The values in the table are not measured but calculated: density of states near the Fermi level and mean nearest-neighbour distance for 12 crystals that contain strontium, obtained with LAK in VASP.

| crystal | DOS within 0.2 eV of the Fermi level (states/eV per atom) | mean nearest-neighbour distance (Å) |
|---|---|---|
| NaSrTa2O6 (Cmmm) | 0.19 | 2.145 |
| Sr2Ti2O5 (P4/mmm) | 0.26 | 2.147 |
| Sr2MoO4 (I4/mmm) | 0.33 | 2.155 |
| Sr2NbBiO6 (P4/mmm) | 0.12 | 2.261 |
| SrAl2Si2 (P-3m1) | 0.04 | 2.665 |
| SrAg2Si2 (I4/mmm) | 0.29 | 2.668 |
| SrAu2Si2 (I4/mmm) | 0.29 | 2.668 |
| SrAl2Ge2 (P-3m1) | 0.04 | 2.709 |
| SrSnS3 (cubic perovskite) | 0.38 | 2.720 |
| SrPd2As2 (I4/mmm) | 0.39 | 2.733 |
| SrGa2 (P6/mmm) | 0.41 | 2.850 |
| Sr3InO (Pm-3m) | 0.78 | 2.851 |

Crystals with a higher density of states near the Fermi level mostly have a larger mean nearest-neighbour distance as well. Not every pair follows this. Although Sr2MoO4 has a higher density of states near the Fermi level than SrAl2Ge2 (0.33 states/eV per atom against 0.04 states/eV per atom), its mean nearest-neighbour distance is smaller (2.155 Å against 2.709 Å).